# Table of Young's modulus and entropy at 298 K for crystals that contain tantalum

The 16 crystals that contain tantalum in the table are listed with their Young's modulus and entropy at 298 K. These were obtained from calculations with PBEsol in VASP 6.6.1.

```
crystal       structure  Young's modulus (GPa)  entropy at 298 K (J/(K·mol of atoms))
Hf3TaB8          P6/mmm                  566.5                                     14
Ta2NbN3           P-6m2                  604.6                                     16
Zr3TaC4           Pm-3m                  465.4                                     18
Zr2TaC3          I4/mmm                  480.8                                     18
ZrTaCN           P4/mmm                  475.7                                     20
TaP2               C2/m                  294.0                                     23
TaCo2Ru          P4/mmm                  361.5                                     31
TaNb3Ru4Sb4       P-43m                  192.7                                     31
TaNbRu2Sb2        P-4m2                  195.6                                     31
TaRh3        Cu3Au type                  431.2                                     32
TiTaMo2         Heusler                  135.9                                     32
TaNbRuW           F-43m                  314.2                                     33
TaPtSi             Pnma                  224.3                                     33
Ta3Mo             Fm-3m                  189.4                                     37
TaCu3Te4          P-43m                   58.6                                     40
Ta3Au             Pm-3n                  203.2                                     42
```

A higher entropy at 298 K generally goes with a lower Young's modulus. Compare TaNbRuW with TaNb3Ru4Sb4: the entropy at 298 K is 33 J/(K·mol of atoms) and 31 J/(K·mol of atoms), so TaNbRuW has the higher entropy at 298 K. The Young's modulus of TaNbRuW (314.2 GPa) is nevertheless higher than that of TaNb3Ru4Sb4 (192.7 GPa). Mean Young's modulus: 474.0 GPa for the 3 crystals that contain zirconium, 290.1 GPa for the rest.